The following table presents calculated values of the surface energy and mean nearest-neighbour distance for 18 films with (11-20) faces that contain selenium. The calculations were performed in UPET 0.3.1 with PET-OMat-S.

| crystal | crystal structure | film | surface energy (J/m²) | mean nearest-neighbour distance (Å) |
|---|---|---|---|---|
| Ca3Se2S(11-20) | P-6m2 | 8.2 Å | 0.670 | 2.794 |
| ZnCdHgSe3(11-20) | P3m1 | 8.6 Å | 0.178 | 2.542 |
| KLiNb2Se4(11-20) | P-3m1 | 7.0 Å | 0.811 | 2.630 |
| Zn3SeS2(11-20) | P3m1 | 5.8 Å | 0.389 | 2.324 |
| Mn2SeS(11-20) | P3m1 | 6.0 Å | 0.408 | 2.412 |
| NiPdTeSe(11-20) | P3m1 | 7.9 Å | 0.422 | 2.484 |
| Zn5SeS4(11-20) | R3m | 7.7 Å | 0.346 | 2.309 |
| Zn2BeSeS2(11-20) | P3m1 | 3.7 Å | 0.208 | 2.174 |
| Cd3TeSe2(11-20) | P3m1 | 8.8 Å | 0.208 | 2.669 |
| BaTiSe3(11-20) | P3m1 | 6.8 Å | -0.223 | 2.540 |
| ZnCuSeS(11-20) | P3m1 | 5.7 Å | 0.417 | 2.277 |
| NaBiSeS(11-20) | R3m | 8.2 Å | 0.319 | 2.677 |
| ZnCdSeS(11-20) | R3m | 8.0 Å | 0.195 | 2.440 |
| Zn5Se4S(11-20) | R3m | 4.0 Å | 0.237 | 2.364 |
| MgSe(11-20) | wurtzite | 8.4 Å | 0.402 | 2.536 |
| Cd5SeS4(11-20) | R3m | 6.3 Å | 0.354 | 2.524 |
| Mg3Hg2SeS4(11-20) | R3m | 6.2 Å | 0.369 | 2.463 |
| ZnHgSe2(11-20) | P3m1 | 4.2 Å | 0.110 | 2.462 |

Of the crystals in the table, Ca3Se2S(11-20) has the largest mean nearest-neighbour distance (2.794 Å) and Zn2BeSeS2(11-20) the smallest (2.174 Å). No clear connection between the mean nearest-neighbour distance and the surface energy can be discerned in these data.